All values in the table are calculated. They cover the longitudinal speed of sound, Young's modulus, elastic constant C33 and maximum zone-centre phonon frequency without LO shift of 10 crystals that contain scandium and come from PBE runs in the unnamed plane-wave code. Some of these crystals exist only on paper, and calculations of this sort do not show which of them can be made.

| crystal | structure | longitudinal speed of sound (km/s) | Young's modulus (GPa) | C33 (GPa) | max. phonon at Γ, no LO shift (cm⁻¹) |
|---|---|---|---|---|---|
| ScAlB2N4 | P-42m | 9.7 | 201.58 | 436.00 | 854.1 |
| ScAl3O6 | R3 | 9.6 | 288.37 | 346.73 | 693.2 |
| Sc2AlN3 | R3 | 8.0 | 157.98 | 127.57 | 681.5 |
| ScAlO3 | R32 | 9.3 | 257.44 | 310.43 | 658.8 |
| LuScAlBiO6 | R3 | 5.7 | 175.28 | 190.54 | 641.9 |
| YSc4N5 | I4/mmm | 9.0 | 339.50 | 363.50 | 617.4 |
| LaScAlBiO6 | R3 | 5.7 | 125.57 | 165.68 | 585.3 |
| Sc3Ru2 | P6_3/m | 5.1 | 84.11 | 192.76 | 378.1 |
| BaSc4Si3 | P4/mmm | 5.6 | 92.58 | 74.90 | 331.2 |
| La3ScGe3 | P-6m2 | 4.0 | 68.84 | 62.69 | 241.7 |

- Crystals with a higher maximum zone-centre phonon frequency without LO shift tend to have a higher longitudinal speed of sound as well.
- Not every pair fits. Sc2AlN3 has a maximum zone-centre phonon frequency without LO shift of 681.5 cm⁻¹ and ScAlO3 one of 658.8 cm⁻¹, yet the longitudinal speed of sound of Sc2AlN3 (8.0 km/s) is lower than that of ScAlO3 (9.3 km/s).
- ScAlB2N4 has the highest maximum zone-centre phonon frequency without LO shift in the table (854.1 cm⁻¹), and La3ScGe3 the lowest maximum zone-centre phonon frequency without LO shift (241.7 cm⁻¹).
- Of the crystals listed, 6 contain aluminium. Their mean maximum zone-centre phonon frequency without LO shift is 685.8 cm⁻¹, compared with 392.1 cm⁻¹ for the rest.